### Density of states near the Fermi level, formation energy, degree of spin polarisation near the Fermi level and net spin moment per atom computed for crystals that contain rhenium

This table contains calculated values of the density of states near the Fermi level, formation energy, degree of spin polarisation near the Fermi level and net spin moment per atom for 10 crystals that contain rhenium. The calculations were made with PBE in VASP 6.6.1. Whether all of these crystals can be made is not shown by calculations of this kind. Some of them exist only on paper.

```
crystal             DOS within 0.2 eV of the Fermi level (states/eV per atom)  formation energy (eV/atom)  degree of spin polarisation (%)  net moment per atom (μB)
Ru2ReSi (Heusler)                                                       1.362                        0.15                             35.6                       0.4
GaNiPtRe (F-43m)                                                        1.126                        0.18                             19.7                       0.2
YFe2ReSi2 (Cmmm)                                                        0.862                       -0.46                             28.4                       0.5
Sr2MnRePb4 (I-4m2)                                                      0.809                        0.16                             19.5                       0.5
Ba2MnReSb4 (I-4m2)                                                      0.564                       -0.33                              2.7                       0.3
Sr2MnReSb4 (I-4m2)                                                      0.528                       -0.32                             10.3                       0.3
CoRePb2O6 (I4/m)                                                        0.437                       -1.20                             54.4                       0.2
Ba2InReO6 (Fm-3m)                                                       0.417                       -2.10                            100.0                       0.2
BaSrMgReO6 (F-43m)                                                      0.391                       -2.43                             77.9                       0.1
Li4ReO4 (I4/m)                                                          0.211                       -1.75                             13.2                       0.0
```

A tendency is seen for the net spin moment per atom to be larger in crystals whose density of states near the Fermi level is higher. GaNiPtRe does not follow this tendency. Compared with Ba2MnReSb4, it has the higher density of states near the Fermi level (1.126 states/eV per atom against 0.564 states/eV per atom), but the smaller net spin moment per atom (0.2 μB against 0.3 μB). Crystals that contain oxygen, 4 in number, have a mean net spin moment per atom of 0.1 μB. For the others the mean is 0.4 μB.